In this table you will find 7 crystals that contain indium. I computed their maximum atomic spin moment and band gap on the k-point mesh with PBE+U, running VASP 6.6.1. A gap below 0.1 eV counts as zero.

```
crystal      structure  max. spin moment of an atom (μB)  gap on the k-point mesh (eV)
Ba2GdInTl10       Immm                              7.02                           0.0
In2NiF8         P2_1/c                              1.85                           3.0
Ba4In2Fe2O9       Fmmm                              3.64                           1.7
EuIn6Ag6          Immm                              6.75                           0.0
CsInFeF6          Imma                              3.78                           2.0
RbMnInF6          Imma                              4.67                           2.3
Ba2GdInSe5      Cmc2_1                              6.87                           1.1
```

Of the crystals in the table, 3 contain fluorine. Their mean band gap on the k-point mesh is 2.4 eV, against 0.7 eV for the remaining ones. On the whole, crystals with a larger maximum atomic spin moment have a smaller band gap on the k-point mesh, though the rule is not strict. I would point to RbMnInF6 and Ba4In2Fe2O9 as a case that goes against this. Although RbMnInF6 has the larger maximum atomic spin moment (4.67 μB, compared with 3.64 μB), its band gap on the k-point mesh (2.3 eV) is larger than that of Ba4In2Fe2O9 (1.7 eV).